**Maximum atomic spin moment and maximum gap near the Fermi level of point defects in crystals that contain oxygen**

For 9 point defects in crystals that contain oxygen, the maximum atomic spin moment and maximum gap near the Fermi level were calculated with RPBE in SIESTA and are given in the table. All calculations use structures relaxed earlier with PBEsol.

| crystal | crystal structure | defect | max. spin moment of an atom (μB) | max. gap near the Fermi level (eV) |
|---|---|---|---|---|
| YTaO4 | P2/c | H interstitial, cell of 25 atoms | 0.44 | 3.896 |
| SnO2 | rutile | Sn vacancy, cell of 23 atoms | 0.65 | 1.062 |
| BaHgO2 | R-3m | Hg vacancy, cell of 27 atoms | 0.83 | 2.475 |
| MgCdO2 | P-4m2 | Cu-doped, cell of 32 atoms | 0.58 | 0.446 |
| MgIn4CdO8 | F-43m | Mg-on-In antisite, cell of 28 atoms | 0.16 | 1.650 |
| MgZnO2 | P3m1 | Cu-doped, cell of 32 atoms | 0.56 | 1.141 |
| MnNiO3 | R-3 | O vacancy, cell of 39 atoms | 3.25 | 0.318 |
| NiO | R-3m | Ni vacancy, cell of 27 atoms | 1.39 | 0.443 |
| Al2O3 | R-3c | Al vacancy, cell of 39 atoms | 0.41 | 5.783 |

Of all entries, the O vacancy in MnNiO3 has the largest maximum atomic spin moment, at 3.25 μB, and the Mg-on-In antisite in MgIn4CdO8 the smallest, at 0.16 μB. The tendency is clear but not strict: a larger maximum atomic spin moment usually means a smaller maximum gap near the Fermi level. The H interstitial in YTaO4 and the Mg-on-In antisite in MgIn4CdO8 do not fit. The maximum atomic spin moment is larger for the H interstitial in YTaO4 (0.44 μB against 0.16 μB), while the maximum gap near the Fermi level of the H interstitial in YTaO4 is larger (3.896 eV against 1.650 eV).